## Point defects in crystals that contain platinum: maximum atomic spin moment and maximum gap near the Fermi level

The following table gathers 7 point defects in crystals that contain platinum, together with their maximum atomic spin moment and maximum gap near the Fermi level as calculated at the r2SCAN level in VASP. The crystal structures used here had been relaxed beforehand with PBE.

```
crystal     crystal structure                                                                        defect  max. spin moment of an atom (μB)  max. gap near the Fermi level (eV)
CaPtO3                   Cmcm                                           Ca-on-Pt antisite, cell of 30 atoms                             0.287                               1.106
CdPtF6                    R-3                                                    Bi-doped, cell of 32 atoms                             0.157                               2.102
Rb2PtS2                  Immm                                                  Pt vacancy, cell of 34 atoms                             0.198                               1.426
Ti2Pt2SiGe                R3m           V-doped, −0.8% biaxial strain in the (0001) plane, cell of 24 atoms                             1.486                               0.318
K2PtBr4                P4/mmm  Pt-on-Br antisite, +2.4% biaxial strain in the (001) plane, cell of 28 atoms                             0.660                               0.715
TiPtSi           half-Heusler                                                                      12.5% Mn                             3.848                               0.470
CaPtB2O6                  R-3                                                    Sb-doped, cell of 40 atoms                             0.197                               2.272
```

The maximum gap near the Fermi level ranges from 0.318 eV for V-doped Ti2Pt2SiGe up to 2.272 eV for Sb-doped CaPtB2O6. If you plot the maximum gap near the Fermi level against the maximum atomic spin moment, most points follow a falling trend, so a larger maximum atomic spin moment usually means a smaller maximum gap near the Fermi level. Contrary to this tendency, TiPtSi with 12.5% Mn has a larger maximum atomic spin moment than V-doped Ti2Pt2SiGe (3.848 μB against 1.486 μB), while its maximum gap near the Fermi level is larger (0.470 eV against 0.318 eV). In maximum atomic spin moment, the Pt vacancy in Rb2PtS2 and Sb-doped CaPtB2O6 hardly differ (0.198 μB against 0.197 μB). In maximum gap near the Fermi level, however, they do: 1.426 eV for the Pt vacancy in Rb2PtS2, 2.272 eV for Sb-doped CaPtB2O6.